## Computed density of states near the Fermi level and change in volume per atom for point defects in crystals that contain silver

The table below lists the density of states near the Fermi level and change in volume per atom of 11 point defects in crystals that contain silver, as calculated with r2SCAN in the unnamed plane-wave code.

| crystal | crystal structure | defect | DOS within 0.4 eV of the Fermi level (states/eV per atom) | change in volume (%) |
|---|---|---|---|---|
| AgBF5 | P4/n | 5% O | 0.27 | -0.6 |
| Ag | P6_3/mmc | Sb-doped, cell of 36 atoms | 0.27 | 1.1 |
| Al2CoAg | P4/mmm | Sn-doped, cell of 32 atoms | 0.23 | 2.0 |
| ZnAgPt2 | Pmmm | Mg-doped, +1% biaxial strain in the (100) plane, cell of 32 atoms | 0.32 | -0.1 |
| ZrAg | P4/nmm | Pd-doped, cell of 32 atoms | 0.52 | -0.5 |
| Ni2AgSn | R-3m | 12.5% Cu, +1.6% biaxial strain in the (111) plane | 0.55 | -0.5 |
| Ag4SnBi | F-43m | Si-doped, cell of 24 atoms | 0.32 | -1.4 |
| BaMgAgGe2 | I-4m2 | Sn-doped, cell of 25 atoms | 0.27 | 1.9 |
| CsAgF3 | I4/mcm | K-doped, cell of 30 atoms | 0.25 | -1.7 |
| TiAg | P4/nmm | Ta-doped, cell of 32 atoms | 0.58 | 0.1 |
| In2Ag | I4/mcm | 12.5% Cd | 0.37 | 1.2 |

No crystal in the table exceeded Ta-doped TiAg in density of states near the Fermi level (0.58 states/eV per atom), and none fell below Sn-doped Al2CoAg (0.23 states/eV per atom). The change in volume per atom and the density of states near the Fermi level did not appear to be related in any clear way for these crystals.